The rows hold 8 crystals of space group P3m1. Their minimum direct gaps are calculated values, obtained with HSE06@PBE in GPAW. All crystal structures had been relaxed with r2SCAN+D3(BJ) before these calculations. The mean atomic mass was not computed. It is read off the chemical formula.

```
crystal	minimum direct gap (eV)	mean atomic mass (u)
GeSnSe3S	1.109	76.72
Ga4Tl4Se7S	0.305	105.08
GaB3PN3	1.024	21.89
Al2Ga6TeSe7	1.324	72.04
GaTlS2	1.123	84.56
Ga5In3Se6S2	1.486	76.94
SnAsBr	1.456	91.18
Zr2Hf3Se7S3	1.942	91.13
```

At the top for minimum direct gap stands Zr2Hf3Se7S3, with 1.942 eV. At the bottom stands Ga4Tl4Se7S, with 0.305 eV. Minimum direct gap and mean atomic mass show no clear relation in this table. Averaged over the 5 crystals that contain gallium, the minimum direct gap is 1.052 eV. Over all other crystals it is 1.502 eV.